**Calculated density, band gap and mean nearest-neighbour distance of crystals that contain hafnium**

Each row of the table is one of 13 crystals that contain hafnium, with its density, band gap and mean nearest-neighbour distance as obtained from vdW-DF3-opt1 calculations in Quantum ESPRESSO.

| crystal | structure | density (g/cm³) | band gap (eV) | mean nearest-neighbour distance (Å) |
|---|---|---|---|---|
| HfAlNi2 | Heusler | 9.74 | 0.00 | 2.615 |
| HfN | rock salt | 13.99 | 0.00 | 2.252 |
| HfAl2Ru | F-43m | 8.87 | 0.00 | 2.727 |
| HfTaSi | Fmmm | 12.70 | 0.00 | 2.649 |
| HfMnIrGe | F-43m | 14.23 | 0.00 | 2.663 |
| Ba2HfNbO6 | Fm-3m | 7.63 | 0.00 | 2.216 |
| HfSe2 | CdI2 type | 7.60 | 0.40 | 2.659 |
| HfS2 | CdI2 type | 6.17 | 0.84 | 2.538 |
| Ba3HfSn2O9 | P-3m1 | 7.54 | 2.43 | 2.241 |
| SrHfO3 | R-3c | 7.68 | 4.19 | 2.163 |
| ZrHfO4 | I4_1/a | 8.36 | 4.27 | 2.055 |
| HfO2 | Pbca | 8.96 | 4.36 | 2.045 |
| HfO2 | P4_2/nmc | 10.65 | 4.67 | 2.055 |

A similar mean nearest-neighbour distance does not mean a similar band gap here. The mean nearest-neighbour distance is 2.216 Å for Ba2HfNbO6 and 2.241 Å for Ba3HfSn2O9, while the band gap is 0.00 eV and 2.43 eV. The band gap mostly runs against the mean nearest-neighbour distance, so that a larger mean nearest-neighbour distance tends to come with a smaller band gap.

HfN and HfSe2 are one counterexample. The mean nearest-neighbour distance of HfSe2 (2.659 Å) is larger than that of HfN (2.252 Å), but the band gap of HfSe2 (0.40 eV) is larger than that of HfN (0.00 eV). Taken together, the 6 crystals in the table that contain oxygen have a mean band gap of 3.32 eV. For the other crystals, the mean is 0.18 eV.